# Outward shift of the neighbours, maximum shift of a host atom and defect formation energy of cadmium vacancies in crystals that contain sulfur: calculated values

We calculated the outward shift of the neighbours, maximum shift of a host atom and defect formation energy of 18 cadmium vacancies in crystals that contain sulfur with PET-OMat-S, running UPET, and the values are set out in the table below.

```
crystal	crystal structure	defect	mean outward shift of neighbours (Å)	max. shift of a host atom (Å)	defect formation energy (eV)
Cd3Se2S	P3m1	Cd vacancy (site 3 of 6), cell of 35 atoms	0.0	0.13	3.54
MgCd2S3	P3m1	Cd vacancy (site 1 of 2), cell of 23 atoms	0.0	0.13	4.04
Cd2HgS3	P3m1	Cd vacancy (site 2 of 2), cell of 23 atoms	0.0	0.14	3.79
Cd4Hg2SeS5	P3m1	Cd vacancy (site 4 of 4), cell of 35 atoms	0.0	0.17	3.54
Cd4Hg2TeS5	Cm	Cd vacancy (site 1 of 4), cell of 23 atoms	0.0	0.21	3.36
ZnCd2SeS2	P3m1	Cd vacancy (site 1 of 4), cell of 35 atoms	-0.1	0.11	3.53
Zn2Cd2SeS3	P3m1	Cd vacancy (site 1 of 2), cell of 31 atoms	-0.1	0.09	3.50
ZnCd3S4	P-43m	Cd vacancy, cell of 31 atoms	-0.1	0.10	3.91
ZnCd2S3	Imm2	Cd vacancy, cell of 29 atoms	-0.1	0.15	3.92
MgZn2CdS4	Amm2	Cd vacancy, cell of 31 atoms	-0.1	0.12	3.77
Cd3TeSeS	Imm2	Cd vacancy (next to 2 S and 2 Se), cell of 29 atoms	-0.1	0.23	3.02
Cd4Te2SeS	R3m	Cd vacancy (next to 1 S and 3 Se), cell of 31 atoms	-0.1	0.18	2.92
Zn2CdS3	P3m1	Cd vacancy, cell of 23 atoms	-0.1	0.14	3.59
Be3Cd3SeS5	P3m1	Cd vacancy (site 2 of 3), cell of 35 atoms	-0.2	0.23	2.80
CdZnS2	P3m1	Cd vacancy (site 4 of 4), cell of 47 atoms	-0.2	0.19	3.30
Ga2CdS4	I-4	Cd vacancy, cell of 34 atoms	-0.2	0.19	3.72
CdHgSeS	P3m1	Cd vacancy, cell of 35 atoms	-0.2	0.25	3.01
CdHgTeS	P3m1	Cd vacancy, +0.8% biaxial strain in the (0001) plane, cell of 35 atoms	-0.4	0.41	1.89
```

The maximum shift of a host atom and the defect formation energy largely ran against each other: a larger maximum shift of a host atom usually came with a lower defect formation energy. One exception was the Cd vacancy in ZnCd2S3: its maximum shift of a host atom was larger than that of the Cd vacancy in Zn2Cd2SeS3 (0.15 Å against 0.09 Å), yet its defect formation energy, 3.92 eV, was higher than the 3.50 eV of the Cd vacancy in Zn2Cd2SeS3. Averaged over the 4 crystals that contain tellurium, the defect formation energy came to 2.80 eV, against 3.57 eV for the remaining crystals. The defects were neutral, and their energies referred to atoms exchanged with the pure elements.